Computed work function and mean nearest-neighbour distance for films with (10-10) faces

For 18 films with (10-10) faces we calculated the work function and mean nearest-neighbour distance with LDA, using VASP. The results are collected in the table below.

| crystal | crystal structure | film | work function (eV) | mean nearest-neighbour distance (Å) |
|---|---|---|---|---|
| Ba2TiNbS6(10-10) | P-3m1 | 17.3 Å | 3.9 | 2.5531 |
| MgAg(10-10) | R-3m | 6.0 Å | 4.0 | 2.7401 |
| Mg2ZnO3(10-10) | P-3m1 | 10.3 Å | 4.2 | 1.9705 |
| HfTi2CN2(10-10) | P-3m1 | 10.6 Å | 4.2 | 2.0421 |
| Al5W(10-10) | P6_322 | 12.6 Å | 4.3 | 2.6614 |
| Cu3PdSn2(10-10) | – | 11 Å, Pd at the surface | 4.4 | 2.4564 |
| MoN(10-10) | NiAs type | 7.5 Å | 4.4 | 2.0972 |
| TiMoN2(10-10) | P-3m1 | 9.8 Å | 4.5 | 2.0662 |
| AgAuSn2(10-10) | P-3m1 | 11.2 Å | 4.6 | 2.7440 |
| W2Mo(10-10) | P-3m1 | 15.4 Å | 4.6 | 2.6261 |
| CoAgSb2(10-10) | P-3m1 | 7.0 Å | 4.8 | 2.5281 |
| CrSb(10-10) | NiAs type | 10.1 Å | 5.0 | 2.6399 |
| Ru(10-10) | hcp | 9.3 Å | 5.1 | 2.5833 |
| Ag2F(10-10) | CdI2 type | 10.0 Å | 5.2 | 2.3232 |
| PdRu3(10-10) | – | 9 Å, Pd at the surface | 5.3 | 2.6080 |
| CoPd(10-10) | P-3m1 | 9.1 Å | 5.4 | 2.4301 |
| Pd(10-10) | – | 9 Å, Pd at the surface | 5.6 | 2.6490 |
| NiPt(10-10) | R-3m | 6.2 Å | 5.6 | 2.4763 |

- No clear relationship between the mean nearest-neighbour distance and the work function is apparent in this table.
- Of the crystals considered, AgAuSn2(10-10) has the largest mean nearest-neighbour distance, at 2.7440 Å, whereas Mg2ZnO3(10-10), at 1.9705 Å, has the smallest.
- Ba2TiNbS6(10-10) and Ru(10-10) are almost indistinguishable in mean nearest-neighbour distance (2.5531 Å against 2.5833 Å), yet their work function differs substantially, being 3.9 eV for Ba2TiNbS6(10-10) and 5.1 eV for Ru(10-10).